## Crystals of space group Pnma, calculated effective hole mass, effective electron mass and mean nearest-neighbour distance

Below are the effective hole mass, effective electron mass and mean nearest-neighbour distance of 11 crystals of space group Pnma, as calculated using PBE in VASP.

| crystal | hole mass (mₑ) | electron mass (mₑ) | mean nearest-neighbour distance (Å) |
|---|---|---|---|
| Bi2Te3 | 0.284 | 0.2 | 3.00 |
| PbAs2S4 | 0.853 | 0.3 | 2.42 |
| ZrPbS3 | 0.883 | 0.8 | 2.59 |
| LaLuO3 | 1.047 | 2.3 | 2.24 |
| BeAl2O4 | 1.135 | 0.4 | 1.70 |
| LaSeBr | 0.594 | 1.3 | 3.05 |
| Mg2SnS4 | 0.742 | 0.3 | 2.46 |
| Ga2SiO5 | 3.089 | 0.3 | 1.72 |
| SrSnO3 | 2.012 | 0.4 | 2.18 |
| SrCO3 | 2.574 | 0.6 | 1.54 |
| Al2SiO5 | 2.442 | 0.4 | 1.69 |

Broadly, effective hole mass and mean nearest-neighbour distance move in opposite directions: where the effective hole mass is larger, the mean nearest-neighbour distance is usually smaller. Ga2SiO5 and Al2SiO5 are an exception: the effective hole mass of Ga2SiO5 is larger (3.089 mₑ against 2.442 mₑ), but its mean nearest-neighbour distance of 1.72 Å is larger than that of Al2SiO5 (1.69 Å). The largest effective hole mass belongs to Ga2SiO5 (3.089 mₑ) and the smallest to Bi2Te3 (0.284 mₑ).